Crystals that contain molybdenum: volume per atom and density

For 6 crystals that contain molybdenum, volume per atom and density were calculated with PBE+D4, using VASP. The table gives the results. Mean atomic masses come from the formulas, not from the calculations.

| crystal | structure | mean atomic mass (u) | volume per atom (Å³) | density (g/cm³) |
|---|---|---|---|---|
| MoSi2 | I4/mmm | 50.7 | 13.2 | 6.379 |
| MoS2 | P6_3/mmc | 53.4 | 17.5 | 5.072 |
| MoS2 | P-3m1 | 53.4 | 17.1 | 5.197 |
| MoSe2 | P6_3/mmc | 84.6 | 19.9 | 7.051 |
| Y2Mo | P6/mmm | 91.3 | 22.7 | 6.667 |
| MoTe2 | P6_3/mmc | 117.0 | 24.3 | 7.999 |

As a rule, where the volume per atom is larger, the mean atomic mass is higher too.